The table below lists the electron affinity and band gap of 8 sheets that contain sulfur, all of which I calculated with r2SCAN+D3(BJ) in VASP.

| crystal | form | electron affinity (eV) | band gap (eV) |
|---|---|---|---|
| HfTiSe2S2 | 3 layers | 5.541 | 0.3 |
| Bi2S3 | 3 layers | 5.246 | 1.1 |
| In2S3 | 3 layers | 5.857 | 1.2 |
| ZrS2 | 4 layers | 5.336 | 1.3 |
| Au2SO4 | 4 layers | 4.325 | 1.4 |
| Zr3Hf2S10 | single layer | 5.211 | 1.5 |
| SiS2 | 4 layers | 3.898 | 2.0 |
| GaS | parallel, S over S | 3.699 | 2.6 |

The largest band gap in the table belongs to GaS (2.6 eV), the smallest to HfTiSe2S2 (0.3 eV). I see a general tendency for the band gap to be smaller in crystals whose electron affinity is larger. The tendency does not hold for In2S3 and HfTiSe2S2: with 5.857 eV the electron affinity of In2S3 is larger than the 5.541 eV of HfTiSe2S2, while the band gap of In2S3, 1.2 eV, is larger than that of HfTiSe2S2, 0.3 eV.